Crystals that contain silver: computed density, volume per atom and formation energy

For 15 crystals that contain silver, the density, volume per atom and formation energy given here come from PET-OMAD-S calculations run in UPET.

```
crystal         structure  density (g/cm³)  volume per atom (Å³)  formation energy (eV/atom)
Cs2AgBiI6           Fm-3m             5.26                 42.45                       -1.00
CsKAgBiBr6          F-43m             4.63                 34.70                       -1.19
Ba6AgBiN2           P-6m2             5.78                 33.57                       -0.56
GaInAg2Te4           Fmm2             5.99                 31.58                       -0.20
AgPb2              P6/mmm            10.89                 26.56                        0.28
Li2Al3AgTe6          P31m             5.13                 26.10                       -0.46
Ca2AgAu           Heusler             6.86                 23.31                       -0.53
YAgSn               P-62m             7.70                 22.67                       -0.66
AgSn            CsCl type             8.99                 20.92                        0.06
MgInAg2           Heusler             8.03                 18.34                       -0.18
AlCuAg       half-Heusler             6.64                 16.53                        0.11
AgGeB            P6_3/mmc             7.12                 14.87                        0.55
Al2Cu5Ag             R-3m             7.81                 12.74                       -0.13
AgB              P6_3/mmc             8.07                 12.21                        0.41
TaAgN2               R-3m            10.79                 12.19                       -0.41
```

A larger volume per atom generally goes with a lower density across these crystals. AgPb2 and AgGeB go against this tendency: AgPb2 has the larger volume per atom (26.56 Å³ against 14.87 Å³), yet its density is higher (10.89 g/cm³ against 7.12 g/cm³). Heavier atoms make AgPb2 denser than AgGeB even though its volume per atom is larger. The mean atomic masses are 174.1 u and 63.8 u, and density is the mean atomic mass divided by the volume per atom. The 3 crystals that contain bismuth have a mean density of 5.22 g/cm³, the others one of 7.83 g/cm³.